**How films that contain cobalt compare: net spin moment per atom, work function and surface energy**

We calculated the net spin moment per atom, work function and surface energy of 11 films that contain cobalt. The method was PBE, and the program was Quantum ESPRESSO 7.5. The results fill the table below.

```
crystal        crystal structure    film  net moment per atom (μB)  work function (eV)  surface energy (J/m²)
CoPt(11-20)                 R-3m   4.1 Å                     1.217                4.98                    2.0
Co2Pd(10-10)           CdI2 type   4.6 Å                     1.373                4.67                    1.9
FeCo(010)                 P2_1/m  10.0 Å                     2.259                4.83                    2.3
Fe2Co3(001)               I4/mmm   7.1 Å                     2.122                4.04                    2.4
Co4Pd(010)                  Immm   3.5 Å                     1.598                4.60                    2.2
Fe3Co2Ni(100)               Cmmm   3.9 Å                     2.152                4.71                    2.2
Fe3Co(110)                 Fm-3m   6.0 Å                     2.473                4.83                    2.4
CoRh(11-20)              WC type   6.6 Å                     1.421                4.40                    2.3
MnGaCo2(110)             Heusler   4.0 Å                     1.610                4.34                    2.0
Al4Co(10-11)                R-3m   7.3 Å                     0.094                4.26                    1.1
CoCu3Ag(010)                Imm2   3.7 Å                     0.382                4.56                    1.4
```

The surface energy and the net spin moment per atom tend to rise together. Where the surface energy is higher, the net spin moment per atom is usually larger too. Not every crystal fits. Fe2Co3(001) has a higher surface energy than FeCo(010), 2.4 J/m² against 2.3 J/m². Yet its net spin moment per atom is smaller, 2.122 μB against 2.259 μB. The same happens with CoRh(11-20) and Fe3Co2Ni(100). Of the two, CoRh(11-20) has the higher surface energy (2.3 J/m² against 2.2 J/m²). Its net spin moment per atom, though, is smaller: 1.421 μB against 2.152 μB.